Films with (001) faces that contain oxygen compared by minimum direct gap, electron affinity and surface energy

Using PBE in VASP 6.6.1, we obtained the minimum direct gap, electron affinity and surface energy of 17 films with (001) faces that contain oxygen. The table shows them.

| crystal | crystal structure | film | minimum direct gap (eV) | electron affinity (eV) | surface energy (J/m²) |
|---|---|---|---|---|---|
| BaO2(001) | I4/mmm | 6.9 Å | 2.60 | 1.810 | 0.22 |
| Na2SO4(001) | Fddd | 12.5 Å | 4.71 | 2.290 | 0.30 |
| Ag2SO4(001) | Fddd | 12.3 Å | 1.38 | 4.872 | 0.30 |
| CaMoO4(001) | I4_1/a | 5.8 Å | 3.62 | 3.822 | 0.35 |
| ScInO3(001) | C2/m | 19.9 Å | 2.64 | 3.802 | 0.72 |
| MgTiO3(001) | C2/m | 5.9 Å | 3.52 | 3.243 | 0.79 |
| NaLuO2(001) | I4_1/amd | 10.1 Å | 2.91 | 1.468 | 0.81 |
| ScAl2InO6(001) | P2_1/c | 5.1 Å | 2.18 | 4.303 | 0.91 |
| TiO2(001) | P4_2/mnm | 8.9 Å | 2.48 | 3.928 | 0.99 |
| NbInO4(001) | P2/c | 7.8 Å | 2.52 | 4.098 | 1.13 |
| MgGeO3(001) | C2/m | 22.9 Å | 1.41 | 4.841 | 1.23 |
| GeSnO4(001) | P2/c | 7.6 Å | 0.82 | 6.502 | 1.33 |
| TaAlO4(001) | P2/c | 9.9 Å | 2.97 | 3.785 | 1.40 |
| Al4GeO8(001) | C2/m | 15.2 Å | 1.90 | 4.686 | 1.41 |
| Al2O3(001) | C2/m | 22.0 Å | 2.80 | 3.746 | 1.42 |
| LuNbO4(001) | P2_1 | 10.7 Å | 2.63 | 1.317 | 1.71 |
| HfO2(001) | rutile | 19.4 Å | 3.61 | 2.041 | 1.78 |

For surface energy, HfO2(001) stands at the top with 1.78 J/m². BaO2(001) stands at the bottom with 0.22 J/m². In this table, surface energy and minimum direct gap show no clear relation.